The table below lists the density, formation energy and volume per atom of 14 crystals that contain lithium, calculated with PBEsol in VASP 6.6.1.

| crystal | structure | density (g/cm³) | formation energy (eV/atom) | volume per atom (Å³) |
|---|---|---|---|---|
| LiAl2AgO4 | P-6m2 | 4.660 | −2.335 | 10.37 |
| Li4NbO4 | I4/m | 3.231 | −2.214 | 10.54 |
| Li7HfO6 | R3 | 4.019 | −2.179 | 9.53 |
| LiNbF3 | R-3c | 4.650 | −2.065 | 11.20 |
| KLiMn2O4 | Pmm2 | 3.771 | −1.705 | 12.11 |
| Li2PbO3 | Cmc2_1 | 5.967 | −1.464 | 12.48 |
| Na2Li2I2O | I4/mmm | 3.612 | −1.449 | 21.65 |
| Li2La2GaSi2 | Cmc2_1 | 4.710 | −0.588 | 21.03 |
| LiAuS2 | Pnnm | 5.946 | −0.518 | 18.71 |
| Li3N | ReO3 type | 1.009 | −0.415 | 14.33 |
| LiZnGe | P6_3mc | 5.067 | −0.206 | 15.83 |
| Li2CuBi | Heusler | 7.237 | −0.203 | 16.43 |
| LiZnGa2 | P2/m | 5.736 | −0.146 | 15.33 |
| LiIn2Ag | F-43m | 7.248 | −0.142 | 19.73 |

Crystals with a higher formation energy generally have a larger volume per atom as well, although the trend is not without exceptions. Compare LiZnGa2 with Na2Li2I2O: the former has the higher formation energy, at −0.146 eV/atom against −1.449 eV/atom, but its volume per atom of 15.33 Å³ is smaller than the 21.65 Å³ of Na2Li2I2O. For Li2PbO3, the formation energy is −1.464 eV/atom and the volume per atom 12.48 Å³. For Na2Li2I2O, the figures are −1.449 eV/atom and 21.65 Å³, so a similar formation energy comes with a clearly different volume per atom.